Band gap and effective electron mass of crystals of space group Cm

This file covers 10 crystals of space group Cm. Their band gap and effective electron mass are results of calculations with PBEsol in GPAW, not measured values. The column of mean atomic mass is computed from composition, not from the calculations.

| crystal | band gap (eV) | mean atomic mass (u) | electron mass (mₑ) |
|---|---|---|---|
| MnCd2Te3 | 1.062 | 110 | 0.1 |
| YInN2 | 1.187 | 58 | 0.2 |
| MgCd4HgSe6 | 0.515 | 96 | 0.1 |
| Al2In3As2P3 | 0.910 | 64 | 0.1 |
| Zn4Be2Te3Se3 | 1.348 | 75 | 0.2 |
| Be6Te5S | 2.898 | 60 | 0.3 |
| La3Al3N2O6 | 2.410 | 44 | 0.5 |
| Ba4Y2ScInSe10 | 1.343 | 93 | 0.4 |
| Y2HfGeO7 | 4.323 | 49 | 0.5 |
| SiGeSn2N4 | 0.624 | 49 | 0.3 |

Within the table, the band gap is largest for Y2HfGeO7, at 4.323 eV, and smallest for MgCd4HgSe6, at 0.515 eV. In general, a larger effective electron mass is accompanied by a larger band gap, with some exceptions. One case that departs from this is SiGeSn2N4, whose effective electron mass of 0.3 mₑ exceeds the 0.1 mₑ of MnCd2Te3, while its band gap of 0.624 eV is smaller than the 1.062 eV of MnCd2Te3.